# Maximum atomic spin moment and work function for a set of films that contain nickel

For 8 films that contain nickel we tabulate the maximum atomic spin moment and work function. These are computed results, obtained with r2SCAN using the unnamed code. Before these calculations, the structures were relaxed using PBEsol, which is not the method used for the values here.

| crystal | crystal structure | film | max. spin moment of an atom (μB) | work function (eV) |
|---|---|---|---|---|
| NiCuO4(110) | Imma | 4.0 Å | 0.37 | 6.812 |
| Ni3Pd(110) | Pmmm | 8.3 Å | 0.94 | 4.850 |
| FeNi3(100) | I4/mmm | 7.0 Å | 3.22 | 4.696 |
| Mn3Ni3Sn2(0001) | – | 8 Å, Ni at the surface | 3.19 | 4.659 |
| Co2Ni2Pt(11-20) | R3m | 3.9 Å | 2.15 | 4.647 |
| MnFeNiPt(110) | P4mm | 7.6 Å | 4.16 | 4.636 |
| FeCo2Ni3(110) | P4mm | 6.9 Å | 3.15 | 4.606 |
| MnNi2Sn(110) | Heusler | 8.4 Å | 3.99 | 4.471 |

For the maximum atomic spin moment, the extremes are MnFeNiPt(110) (4.16 μB) and NiCuO4(110) (0.37 μB), the former being the largest and the latter the smallest. The work function and the maximum atomic spin moment tend to move in opposite directions: a larger work function mostly goes with a smaller maximum atomic spin moment. The trend does not hold for FeNi3(100) and Co2Ni2Pt(11-20). Although the work function of FeNi3(100) is larger (4.696 eV against 4.647 eV), its maximum atomic spin moment of 3.22 μB is larger than the 2.15 μB of Co2Ni2Pt(11-20).